Each of the 9 crystals of space group Pm-3m that contain silicon in the table was calculated with PET-OMat-S using UPET 0.3.1, and the columns give their elastic constant C44 and density.

| crystal | C44 (GPa) | density (g/cm³) |
|---|---|---|
| SiBi7 | 2 | 9.287 |
| TiTa3Si4 | 12 | 8.594 |
| La3InSi | 15 | 5.000 |
| Ca3SiN | 39 | 2.428 |
| Ti3CoSi8 | 44 | 3.602 |
| CoRu3Si8 | 55 | 5.521 |
| Hf3SiN4 | 57 | 11.153 |
| Co3NiSi8 | 73 | 4.959 |
| Co3RuSi8 | 84 | 5.117 |

Knowing the elastic constant C44 of a crystal in this table tells us little about its density. Of the crystals listed, Hf3SiN4 has the highest density, 11.153 g/cm³, and Ca3SiN the lowest, 2.428 g/cm³.